Worked example: mean nearest-neighbour distance and surface energy of films with (001) faces that contain nitrogen

We begin with a table of 9 films with (001) faces that contain nitrogen, giving the mean nearest-neighbour distance and surface energy of each as calculated with PBEsol in the program Quantum ESPRESSO 7.5.

| crystal | crystal structure | film | mean nearest-neighbour distance (Å) | surface energy (J/m²) |
|---|---|---|---|---|
| HfTi2N3(001) | Immm | 18.3 Å | 2.11 | 3.0 |
| Hf2N2O(001) | C2/c | 7.2 Å | 2.04 | 1.4 |
| Ta3N5(001) | Cmcm | 15.4 Å | 1.96 | 1.9 |
| InN(001) | rock salt | 16.3 Å | 2.31 | 0.9 |
| BaSiN2(001) | Cmce | 3.8 Å | 1.88 | 1.3 |
| ScN(001) | rock salt | 13.4 Å | 2.19 | 1.4 |
| Hf2TiN3(001) | Immm | 4.7 Å | 2.14 | 3.2 |
| Ti2NbN3(001) | Immm | 13.6 Å | 2.08 | 2.8 |
| AlGaInN3(001) | P2_1 | 9.8 Å | 1.90 | 2.0 |

Knowing the mean nearest-neighbour distance of a crystal in this table tells us little about its surface energy. The highest surface energy in the table belongs to Hf2TiN3(001), at 3.2 J/m², and the lowest to InN(001), at 0.9 J/m². If we group together the 3 crystals that contain titanium, their surface energies average 3.0 J/m². The other crystals average 1.5 J/m².